This entry records calculated transverse speed of sound and bulk modulus for 11 crystals of space group Imm2. All values were obtained with PET-MAD-S 1.6 as implemented in UPET 0.3.1.

```
crystal     transverse speed of sound (km/s)  bulk modulus (GPa)
TaNbCN                                 3.761               258.9
Zr4NbC3N2                              4.745               235.8
ZrHfNbN3                               3.193               230.9
ZrHf4C4N                               3.834               219.5
Ga2BP3                                 4.254                99.7
Al3B2As3P2                             4.168                91.2
Al2Ga2InP5                             3.501                76.1
AlGaTlP3                               2.858                72.9
Zn2CdHg2S5                             1.858                62.1
In3Sb2As                               1.952                46.7
SrCaBi                                 2.081                28.6
```

Crystals with a higher transverse speed of sound tend to have a higher bulk modulus as well. Comparing Ga2BP3 with TaNbCN gives a counterexample. The transverse speed of sound is higher for Ga2BP3 (4.254 km/s against 3.761 km/s), while the bulk modulus is lower (99.7 GPa against 258.9 GPa). Likewise, Al3B2As3P2 does not follow the tendency when set beside ZrHfNbN3. Its transverse speed of sound is higher (4.168 km/s against 3.193 km/s for ZrHfNbN3), and yet its bulk modulus (91.2 GPa) is lower than that of ZrHfNbN3 (230.9 GPa). TaNbCN shows the highest bulk modulus, 258.9 GPa, whereas SrCaBi shows the lowest, 28.6 GPa. The mean bulk modulus is 236.3 GPa among the 4 crystals that contain nitrogen and 68.2 GPa among those that do not.